# Calculated values of lattice parameter b, effective electron mass and effective hole mass across crystals of space group P1 that contain sulfur

The table below lists the calculated lattice parameter b, effective electron mass and effective hole mass of 9 crystals of space group P1 that contain sulfur. All values were obtained with PBEsol in GPAW 26.7.0.

| crystal | b (Å) | electron mass (mₑ) | hole mass (mₑ) |
|---|---|---|---|
| GeSeS | 6.1961 | 0.7 | 0.491 |
| Al3Ga5Te2Se2S4 | 6.9738 | 0.7 | 0.785 |
| GeSnTeS3 | 6.0119 | 0.5 | 0.675 |
| Ge2Sn2TeSeS2 | 6.0289 | 0.4 | 0.827 |
| Ge2SnS4O2 | 5.8360 | 0.4 | 0.954 |
| Ga4Te3Se2S | 6.9603 | 0.2 | 0.360 |
| GeSnSe3S | 5.8392 | 0.2 | 0.386 |
| Zn4TeSe2S | 7.6921 | 0.1 | 0.259 |
| ZnHgSnSe3S | 5.7656 | 0.1 | 0.242 |

The largest lattice parameter b in the table belongs to Zn4TeSe2S (7.6921 Å), and the smallest belongs to ZnHgSnSe3S (5.7656 Å). No clear connection between the effective electron mass and the lattice parameter b emerges from these values. The mean lattice parameter b is 5.8963 Å among the 5 crystals that contain tin and 6.9556 Å among the rest.